# Table of volume per atom and formation energy for crystals that contain chromium

For 17 crystals that contain chromium we computed the volume per atom and formation energy at the SevenNet-0 level in SevenNet. The results are given in the following table. The mean atomic mass column is derived from the formula alone and is not part of the computed results.

```
crystal	structure	volume per atom (Å³)	mean atomic mass (u)	formation energy (eV/atom)
VCrB2	Cm	8.740	31.1	-0.75
VCrCN	R3m	8.736	32.2	-0.49
V2CrWN4	P-3m1	9.144	49.2	-0.72
Cr2CuS4	P2/m	16.915	42.3	-0.55
VCrB2	P-1	8.748	31.1	-0.75
Ti4CrN5	Immm	9.548	31.3	-1.50
CrAlB3	Cm	8.986	22.3	-0.28
CrNi3	P-6m2	10.981	57.0	0.01
Zr3CrMo2N6	P3m1	10.858	50.1	-0.85
Ti2Cr2SiC3	P3m1	10.612	33.0	-0.47
CrMo2SiN4	P-6m2	9.394	41.0	-0.33
Hf3Nb3CrN7	Cm	11.158	68.9	-1.26
La2NbCrGe6	P-3m1	20.155	85.9	-0.59
V3Cr5	P4/mmm	12.027	51.6	-0.12
CrGa2Fe	P4/mmm	12.790	61.8	-0.08
CrSb2	Pnnm	22.840	98.5	0.01
Nb2Cr3Mo	R-3m	14.794	73.0	-0.13
```

The largest volume per atom in the table belongs to CrSb2 (22.840 Å³), and the smallest to VCrCN (8.736 Å³). The mean atomic mass and the volume per atom mostly move together here. A crystal with a higher mean atomic mass usually also has a larger volume per atom. For CrNi3 against Cr2CuS4 it works the other way: the higher mean atomic mass belongs to CrNi3 (57.0 u against 42.3 u), but the volume per atom of CrNi3 is smaller (10.981 Å³ against 16.915 Å³). Among the 3 crystals that contain boron, the mean volume per atom comes to 8.825 Å³. The other crystals reach a mean of 12.854 Å³.